Computed minimum direct gaps across crystals that contain gallium

For 11 crystals that contain gallium, the table gives minimum direct gaps. The values come from PBEsol+D3(BJ) calculations that I run in SIESTA 5.4.2. The structures come from an earlier relaxation with PBEsol, not with the method used here. The mean atomic mass is not a calculated result. It follows from the formula alone.

| crystal | structure | mean atomic mass (u) | minimum direct gap (eV) |
|---|---|---|---|
| AlGaO3 | R3c | 28.94 | 3.9 |
| AlGaO3 | Cm | 28.94 | 3.2 |
| Ga2BP3 | Imm2 | 40.53 | 1.1 |
| InGaZnO4 | R3m | 44.85 | 1.3 |
| Ga2InN3 | P3m1 | 49.38 | 0.5 |
| Ga2InP3 | P3m1 | 57.86 | 1.1 |
| GaBSbP | P3m1 | 58.32 | 1.0 |
| Ga2AsP | R3m | 61.34 | 1.1 |
| Ga6As5P | P3m1 | 68.66 | 0.6 |
| AlGa2Sb3 | Imm2 | 88.62 | 0.5 |
| GaAgTe2 | I-42d | 108.20 | 0.4 |

The minimum direct gap is largest for AlGaO3 (R3c), at 3.9 eV, and smallest for GaAgTe2, at 0.4 eV. I see a tendency for the minimum direct gap to be smaller in crystals whose mean atomic mass is higher. Against this tendency, Ga2AsP has a higher mean atomic mass than Ga2InN3 (61.34 u against 49.38 u) and yet a larger minimum direct gap (1.1 eV against 0.5 eV). Of the crystals in the table, 3 contain oxygen. Their mean minimum direct gap is 2.8 eV, against 0.8 eV for the others.